Bulk modulus and mean nearest-neighbour distance for a set of crystals of space group P4/mmm

The table lists the bulk modulus and mean nearest-neighbour distance of 8 crystals of space group P4/mmm, calculated with PBEsol in SIESTA.

```
crystal    bulk modulus (GPa)  mean nearest-neighbour distance (Å)
Li6BrClO2                54.6                               2.1084
ZrTaC2                  295.0                               2.2642
Li2AlPTe                 44.5                               2.5356
AlCu                    132.3                               2.5834
TaCu                    208.3                               2.7233
TiAl                    121.3                               2.8000
Na2BrCl                  24.5                               2.8940
SnPbSe2                  55.6                               3.0369
```

- No crystal in the table has a mean nearest-neighbour distance above that of SnPbSe2, which is 3.0369 Å, and none has one below that of Li6BrClO2, which is 2.1084 Å.
- In this table, the bulk modulus and the mean nearest-neighbour distance show no clear relation to each other.
- Li6BrClO2 and SnPbSe2 have nearly the same bulk modulus (54.6 GPa and 55.6 GPa), but clearly different values of mean nearest-neighbour distance: 2.1084 Å and 3.0369 Å.